Point defects in crystals that contain selenium: maximum atomic spin moment and gap between filled and empty levels

The maximum atomic spin moment and gap between filled and empty levels of 6 point defects in crystals that contain selenium were calculated with PBE in VASP, and the results are collected in the following table.

```
crystal   crystal structure                                           defect  max. spin moment of an atom (μB)  gap between filled and empty levels (eV)
ZnSe                  I-4m2  6.25% In, −1% biaxial strain in the (001) plane                             0.189                                      0.00
LiGaSe2                 R3m                     Li vacancy, cell of 27 atoms                             0.155                                      0.00
MgZnSe2                 R3m                       Sb-doped, cell of 28 atoms                             0.206                                      0.00
KVCu2Se4               Ama2                                         12.5% Co                             1.629                                      0.39
MgZnSeS                Pmm2                                         12.5% As                             0.300                                      0.41
SnSe2                 I-42d                        P-doped, cell of 30 atoms                             0.341                                      0.49
```

Gap between filled and empty levels and maximum atomic spin moment are positively correlated in this set: crystals whose gap between filled and empty levels is larger mostly have a larger maximum atomic spin moment. Compared with KVCu2Se4 with 12.5% Co, MgZnSeS with 12.5% As combines a larger gap between filled and empty levels (0.41 eV versus 0.39 eV) with a smaller maximum atomic spin moment (0.300 μB versus 1.629 μB), contrary to the tendency stated above.